Calculations with SevenNet-l3i5 in SevenNet provide the formation energy and minimum optical phonon frequency of the 7 crystals of space group R3c shown in the table below. Unlike the other quantities, the mean atomic mass is not calculated but derived from the chemical formula.

| crystal | mean atomic mass (u) | formation energy (eV/atom) | min. optical phonon at Γ (cm⁻¹) |
|---|---|---|---|
| AgS3N | 43.61 | 0.4237 | 20 |
| GaInO3 | 46.51 | −1.6666 | 128 |
| LiNbS3 | 39.21 | −0.9144 | 54 |
| TiAlO3 | 24.57 | −2.8600 | 204 |
| ZrZnO3 | 40.92 | −2.4943 | 60 |
| Na3AsSe3 | 54.40 | −0.8144 | 42 |
| Au3AsSe3 | 128.96 | −0.0641 | 28 |

Within this set, the highest minimum optical phonon frequency belongs to TiAlO3 (204 cm⁻¹), while the lowest minimum optical phonon frequency is found for AgS3N (20 cm⁻¹). A higher minimum optical phonon frequency is, for the most part, accompanied by a lower formation energy. GaInO3 departs from this tendency. Its minimum optical phonon frequency is higher than that of ZrZnO3 (128 cm⁻¹ against 60 cm⁻¹), yet its formation energy is higher (−1.6666 eV/atom against −2.4943 eV/atom). A mean minimum optical phonon frequency of 131 cm⁻¹ is found for the 3 crystals that contain oxygen, as against 36 cm⁻¹ for the rest of the table.